# Calculated band gaps of crystals of space group Immm that contain germanium

Calculated values of the band gaps are given below for 10 crystals of space group Immm that contain germanium. They were obtained with PBEsol, using GPAW. Prior to these calculations, the structures had been relaxed with PBE. The mean atomic mass given in the table is not a result of the calculations but follows directly from the formula.

```
crystal    band gap (eV)  mean atomic mass (u)
ZrTaGe2             0.00                104.36
ZrHfGe2             0.00                103.74
ZrWGe2              0.00                105.08
ZrNbGe2S8           0.00                 48.82
ZrNiGe2             0.00                 73.79
Hf2GeO6             0.67                 58.40
HfGeSn2O8           1.17                 51.38
TiGe3O8             1.53                 32.81
Zr3GeO8             1.98                 39.52
Si2GeSnO8           2.13                 31.29
```

As a rule, though not without exceptions, the crystals with the larger band gaps are those with the lower mean atomic masses. The tendency does not hold for Hf2GeO6 and ZrNbGe2S8. Here Hf2GeO6 has the larger band gap (0.67 eV, against 0.00 eV for ZrNbGe2S8), but its mean atomic mass, 58.40 u, is higher than the 48.82 u found for ZrNbGe2S8. The 5 crystals that contain oxygen have a mean band gap of 1.50 eV, while the mean for the remaining crystals is 0.00 eV.

It is known that PBEsol usually gives band gaps smaller than those found by measurement.